Sulfur interstitials and their maximum shift of a host atom and gap between filled and empty levels

We calculated the maximum shift of a host atom and gap between filled and empty levels of 13 sulfur interstitials with GFN1-xTB in tblite 0.8.0. The results are collected in the table below.

| crystal | crystal structure | defect | max. shift of a host atom (Å) | gap between filled and empty levels (eV) |
|---|---|---|---|---|
| W2Mo2Se7S | P3m1 | S interstitial, cell of 37 atoms | 1.45 | 0.319 |
| TiS2 | Fd-3m | S interstitial, cell of 25 atoms | 1.10 | 0.385 |
| Mo2SeS3 | P3m1 | S interstitial, cell of 25 atoms | 0.72 | 0.540 |
| MoSeS | P6_3mc | S interstitial, +1.5% biaxial strain in the (0001) plane, cell of 25 atoms | 1.14 | 0.551 |
| W4Se7S | P3m1 | S interstitial, cell of 37 atoms | 1.50 | 0.596 |
| W2Se3S | Pmn2_1 | S interstitial, cell of 25 atoms | 1.53 | 0.646 |
| WMoS4 | P-6m2 | S interstitial, cell of 25 atoms | 0.80 | 0.733 |
| WMo3S8 | Imm2 | S interstitial, cell of 25 atoms | 0.80 | 0.758 |
| WSeS | P-6m2 | S interstitial, cell of 37 atoms | 1.55 | 0.763 |
| WMoSe2S2 | P-6m2 | S interstitial, cell of 25 atoms | 0.65 | 0.802 |
| W2SeS3 | P3m1 | S interstitial, cell of 25 atoms | 0.74 | 0.928 |
| WS2 | P6_3/mmc | S interstitial, cell of 25 atoms | 0.79 | 1.091 |
| W4SeS7 | P3m1 | S interstitial, cell of 49 atoms | 1.52 | 1.108 |

There is no clear trend linking the maximum shift of a host atom to the gap between filled and empty levels in this set of crystals. The S interstitial in W2Se3S and the S interstitial in W4SeS7 have nearly the same maximum shift of a host atom (1.53 Å and 1.52 Å), but clearly different gaps between filled and empty levels (0.646 eV and 1.108 eV).